Table of transverse speed of sound, density and band gap: crystals that contain bromine

Using VASP 6.6.1 and PBEsol, the transverse speed of sound, density and band gap were calculated for 8 crystals that contain bromine. The results are tabulated below.

```
crystal    structure  transverse speed of sound (km/s)  density (g/cm³)  band gap (eV)
K4H3Br         Pm-3m                              2.32             1.78           3.13
K2HBr         P4/mmm                              2.04             2.12           3.11
K3LiBr4        Pm-3m                              1.77             2.85           3.97
KNaBr2        P4/mmm                              1.78             2.96           3.90
CsSrBrCl2       P4mm                              1.59             3.26           4.66
Cu2BrCl        P-4m2                              1.53             5.00           0.50
Cu2IBr         P-4m2                              1.59             5.77           0.73
Ag2BrCl       P4/mmm                              1.22             6.38           0.40
```

In general, the transverse speed of sound falls as the density rises, though not in every case. KNaBr2 and K3LiBr4 run counter to this tendency. KNaBr2 has the higher density of the two, 2.96 g/cm³ against 2.85 g/cm³, but a higher transverse speed of sound, 1.78 km/s against 1.77 km/s. A mean transverse speed of sound of 1.98 km/s is found for the 4 crystals that contain potassium, against 1.48 km/s for all other entries. Of all entries, K4H3Br shows the highest transverse speed of sound (2.32 km/s). At the other end stands Ag2BrCl, with 1.22 km/s.